We computed the net spin moment per atom and volume per atom of 14 crystals of space group P-62m at the PBE+U level in VASP, and the table gathers the values. The mean atomic mass is not produced by the calculations but is fixed by the formula.

| crystal | net moment per atom (μB) | mean atomic mass (u) | volume per atom (Å³) |
|---|---|---|---|
| Gd2Cd6Si3 | 0.0 | 97.57 | 22.24 |
| Ba2Eu3Ge7 | 0.0 | 103.25 | 28.48 |
| K3Nb3Co2O12 | 0.0 | 35.29 | 15.85 |
| Gd2Zn6Ge3 | 0.0 | 84.06 | 18.58 |
| Ca4Ni3F14 | 0.1 | 28.68 | 12.42 |
| Sr2Ca2Ni3F14 | 0.1 | 33.21 | 13.15 |
| Ca4Co3F14 | 0.1 | 28.72 | 12.39 |
| Ba3V3B2O12 | 0.1 | 38.92 | 12.91 |
| Gd3Mg8Zn6Cu | 0.4 | 62.33 | 20.50 |
| Eu3Rh9Ge2Pb3 | 1.2 | 126.41 | 18.90 |
| EuCd4Cu | 1.2 | 110.86 | 23.32 |
| Gd3Rh9Si2Sn3 | 1.2 | 106.48 | 17.46 |
| GdMnP | 1.4 | 81.05 | 18.15 |
| Gd5CuBi3 | 4.4 | 164.08 | 28.15 |

- Ba2Eu3Ge7 has the largest volume per atom in the table, at 28.48 Å³, and Ca4Co3F14 has the smallest volume per atom, at 12.39 Å³.
- Crystals with a higher mean atomic mass mostly show a larger volume per atom too, although not every pair need follow this.
- Gd3Rh9Si2Sn3 and Gd3Mg8Zn6Cu run against this pattern. Gd3Rh9Si2Sn3 has the higher mean atomic mass (106.48 u vs. 62.33 u), and still its volume per atom, 17.46 Å³, is smaller than the 20.50 Å³ found for Gd3Mg8Zn6Cu.
- Of the crystals listed, 3 contain calcium. Their volume per atom averages 12.65 Å³, against 20.41 Å³ for the remaining ones.